The table lists 13 crystals of space group P3m1 that contain nitrogen with their formation energy and lattice parameter a, calculated with rev-vdW-DF2 in CP2K.

```
crystal,formation energy (eV/atom),a (Å)
ZrMoCN,-0.549,3.06
ScGaN2,-1.133,3.39
HfVCN,-1.119,3.02
TiMoCN,-0.695,2.94
TaNF,-1.587,3.17
InBSbN,0.142,3.66
Al5InN6,-1.297,3.19
ScAlN2,-1.625,3.34
ScInN2,-0.900,3.56
HfWCN,-0.893,3.00
HfTaCN,-1.325,3.10
NbBrN,-0.841,3.35
HfNbCN,-1.285,3.11
```

No clear relation between the lattice parameter a and the formation energy is seen in this table. With only one element changing down its group, the lattice parameter a increases throughout: ScAlN2 3.34 Å, ScGaN2 3.39 Å, ScInN2 3.56 Å. Similar lattice parameter a, different formation energy: ScAlN2 has 3.34 Å and -1.625 eV/atom, NbBrN has 3.35 Å and -0.841 eV/atom. The 6 crystals that contain carbon have a mean lattice parameter a of 3.04 Å, the others one of 3.38 Å.